### Results for films with (001) faces: density of states near the Fermi level and mean nearest-neighbour distance

Calculations with PBEsol in the unnamed plane-wave code yield the density of states near the Fermi level and mean nearest-neighbour distance for 14 films with (001) faces. These values make up the table.

```
crystal        crystal structure                     film  DOS within 0.2 eV of the Fermi level (states/eV per atom)  mean nearest-neighbour distance (Å)
Ti2AlO5(001)                Cmcm                   14.5 Å                                                       0.59                                1.860
Ni3Sn4(001)                 C2/m                   10.0 Å                                                       0.58                                2.536
WO2(001)                  rutile                    5.3 Å                                                       0.17                                1.900
CoNiSiGe(001)             P2_1/m                   17.6 Å                                                       0.53                                2.271
CoRuSi2(001)                   –   9 Å, Ru at the surface                                                       0.47                                2.323
Co2Cu(001)                  P2/m                   12.1 Å                                                       1.07                                2.403
TaSi2(001)                I4/mmm                   16.3 Å                                                       0.30                                2.595
Al4Ni3(001)                 C2/m                    4.5 Å                                                       0.60                                2.375
FeMoSi2(001)                P2_1                   14.0 Å                                                       0.87                                2.343
In2Ag3(001)                    –  10 Å, In at the surface                                                       0.41                                2.867
TiW(001)                  P2_1/m                   15.4 Å                                                       1.34                                2.631
Th2CoRu(001)                   –   8 Å, Ru at the surface                                                       0.86                                2.645
Pt2SiGe(001)                P2_1                   16.3 Å                                                       0.31                                2.422
YGe3(001)                   Cmcm                    7.8 Å                                                       0.45                                2.587
```

The mean nearest-neighbour distance is largest for In2Ag3(001) (2.867 Å). It is smallest for Ti2AlO5(001) (1.860 Å). Sorting the crystals by mean nearest-neighbour distance leaves their densities of states near the Fermi level without a recognizable pattern. Similar mean nearest-neighbour distances need not mean similar densities of states near the Fermi level. For TaSi2(001) and TiW(001) the mean nearest-neighbour distance is 2.595 Å and 2.631 Å, while the density of states near the Fermi level is 0.30 states/eV per atom and 1.34 states/eV per atom.